### Calculated degree of spin polarisation near the Fermi level, net spin moment per atom and density of states near the Fermi level for crystals of three elements

The table below lists the degree of spin polarisation near the Fermi level, net spin moment per atom and density of states near the Fermi level of 6 crystals of three elements, which I calculated with LDA in VASP. The structures were not relaxed in these runs, as that had already been done with PBEsol.

```
crystal           degree of spin polarisation (%)  net moment per atom (μB)  DOS within 0.2 eV of the Fermi level (states/eV per atom)
Mn2GaRh (P4/mmm)                               26                       1.8                                                      0.957
Fe2CoNi2 (I4mm)                                61                       1.6                                                      1.179
MnFeTe2 (P-3m1)                                10                       1.1                                                      0.734
YHfFe4 (F-43m)                                 11                       0.9                                                      0.935
LaMnSi2 (Cmcm)                                 23                       0.4                                                      0.569
CoPdGe (P4/nmm)                                44                       0.1                                                      1.031
```

Fe2CoNi2 had the highest density of states near the Fermi level in the table (1.179 states/eV per atom), and LaMnSi2 had the lowest density of states near the Fermi level (0.569 states/eV per atom). Crystals with a higher degree of spin polarisation near the Fermi level mostly had a higher density of states near the Fermi level as well. One exception was LaMnSi2: its degree of spin polarisation near the Fermi level was higher than that of MnFeTe2 (23 % against 10 %), yet its density of states near the Fermi level was lower (0.569 states/eV per atom against 0.734 states/eV per atom). I split the table into the 3 crystals that contain manganese and the remainder. The mean density of states near the Fermi level was 0.753 states/eV per atom for the first group and 1.048 states/eV per atom for the second.